For 15 crystals of space group R-3m, the Fermi velocities listed here come from calculations with PW91, carried out in VASP. The crystal structures used here had previously been brought to equilibrium with PBE. The mean atomic mass does not come from the calculations at all but simply from the composition in the formula.

```
crystal	mean Fermi velocity (×10⁵ m/s)	mean atomic mass (u)
TaNbC2	7.275	74
HfNbC2	6.189	74
FeNi	3.399	57
Zn2TeSe	5.868	84
InBi	10.646	162
TiMoC2	5.111	42
NiCu3	5.387	62
CuPt	7.439	129
TiVC2	3.986	31
Hg2TeSe	6.097	152
GaInBi2	9.116	151
Cd2TeSe	4.392	108
NbVC2	4.685	42
RhRu	5.946	102
Ti2C	2.838	36
```

As a rule, crystals with a higher Fermi velocity here also have a higher mean atomic mass, though the pattern is not without exceptions. The trend does not always hold. TaNbC2 has a higher Fermi velocity than Cd2TeSe (7.275 ×10⁵ m/s against 4.392 ×10⁵ m/s), yet its mean atomic mass is lower: 74 u compared with 108 u.